Volume per atom and minimum direct gap of crystals that contain ruthenium

This page collects calculated values of volume per atom and minimum direct gap for 13 crystals that contain ruthenium. All calculations were carried out in GPAW 26.7.0 with LDA.

| crystal | structure | volume per atom (Å³) | minimum direct gap (eV) |
|---|---|---|---|
| TaRuSb | half-Heusler | 18.675 | 1.8 |
| NbRuAs | half-Heusler | 16.753 | 1.5 |
| NbRuSb | half-Heusler | 18.668 | 1.4 |
| RuAsS | P2_1/c | 15.611 | 1.3 |
| RuAs2 | Pnnm | 16.246 | 0.8 |
| RuP4 | P2_1/c | 14.977 | 0.8 |
| RuS2 | Pa-3 | 14.202 | 0.7 |
| Ga3Ru | P4_2/mnm | 16.891 | 0.7 |
| TiAl2Ru | F-43m | 13.830 | 0.5 |
| Fe3RuC4 | R3 | 8.578 | 0.5 |
| RuSi | P2_13 | 12.720 | 0.3 |
| ZrAl2Ru | F-43m | 15.307 | 0.3 |
| Ru4Si3Ge | R3 | 12.989 | 0.3 |

Averaged over the 3 crystals that contain arsenic, the minimum direct gap is 1.2 eV. The remaining crystals average 0.7 eV. A larger minimum direct gap usually goes with a larger volume per atom in this table. RuAsS and Ga3Ru run counter to this tendency. RuAsS has the larger minimum direct gap of the two, 1.3 eV against 0.7 eV, but a smaller volume per atom, 15.611 Å³ against 16.891 Å³. A second departure is seen for TiAl2Ru relative to ZrAl2Ru: the minimum direct gap of TiAl2Ru is larger, 0.5 eV versus 0.3 eV, whereas its volume per atom is smaller, 13.830 Å³ versus 15.307 Å³.